Table lists 10 elemental crystals with Fermi velocity and density of states near the Fermi level, calculated with WC+SOC in FLEUR MaX-R8.1. Crystal structures were relaxed with r2SCAN before these calculations.

```
crystal  structure  mean Fermi velocity (×10⁵ m/s)  DOS within 0.2 eV of the Fermi level (states/eV per atom)
Ag             fcc                          13.988                                                       0.27
Hf             hcp                           3.344                                                       0.86
Ti             hcp                           2.450                                                       1.17
In             fcc                          14.135                                                       0.46
Sn        I4_1/amd                          12.245                                                       0.49
Pd             fcc                           2.840                                                       2.22
Cu             fcc                          10.821                                                       0.30
Mg             hcp                          10.338                                                       0.38
Ag             hcp                          13.029                                                       0.29
Zr             hcp                           2.794                                                       1.14
```

In most rows a higher density of states near the Fermi level goes with a lower Fermi velocity. Counterexample: density of states near the Fermi level of In is higher than that of Cu (0.46 states/eV per atom, 0.30 states/eV per atom), yet the Fermi velocity of In is higher (14.135 ×10⁵ m/s, 10.821 ×10⁵ m/s). Another exception: the density of states near the Fermi level of Sn is higher than that of Mg (0.49 states/eV per atom vs. 0.38 states/eV per atom), yet the Fermi velocity of Sn is higher (12.245 ×10⁵ m/s vs. 10.338 ×10⁵ m/s). Range of density of states near the Fermi level: from 0.27 states/eV per atom for Ag (fcc) to 2.22 states/eV per atom for Pd.